## Calculated volume per atom and density for crystals of space group Pm

The table below lists the volume per atom and density of 9 crystals of space group Pm, calculated with PET-OMAD-S in UPET. The mean atomic mass listed was obtained from the formula of each crystal.

```
crystal       mean atomic mass (u)  volume per atom (Å³)  density (g/cm³)
TaWMo6                       117.6                  15.6            12.49
ZrNb2IrSi4                    72.7                  15.2             7.95
GaIn3SbN3                     72.2                  18.8             6.37
Hf2Si3GeN8                    44.7                  12.5             5.92
SiGeSn4N8                     49.1                  14.7             5.53
AlGaIn3Sb5                   105.0                  32.2             5.42
Al6GaInN8                     28.7                  11.2             4.26
Al2Ga2AsP3                    45.2                  20.9             3.59
Li4Cd2GeSnS8                  43.8                  21.6             3.36
```

As a rule, where the mean atomic mass was higher, the density was higher too. The trend did not hold for AlGaIn3Sb5 compared with GaIn3SbN3. Although AlGaIn3Sb5 had the higher mean atomic mass (105.0 u versus 72.2 u), its density (5.42 g/cm³) was lower than that of GaIn3SbN3 (6.37 g/cm³).

The density ranking was explained by volume. AlGaIn3Sb5 had heavier atoms than GaIn3SbN3 but each occupied more space (32.2 Å³ against 18.8 Å³), and density is mean atomic mass over volume per atom. TaWMo6 came out with the highest density, 12.49 g/cm³. At the other end, Li4Cd2GeSnS8 gave 3.36 g/cm³. A mean density of 4.42 g/cm³ was found for the 3 crystals that contain aluminium, compared with 6.94 g/cm³ for the remainder.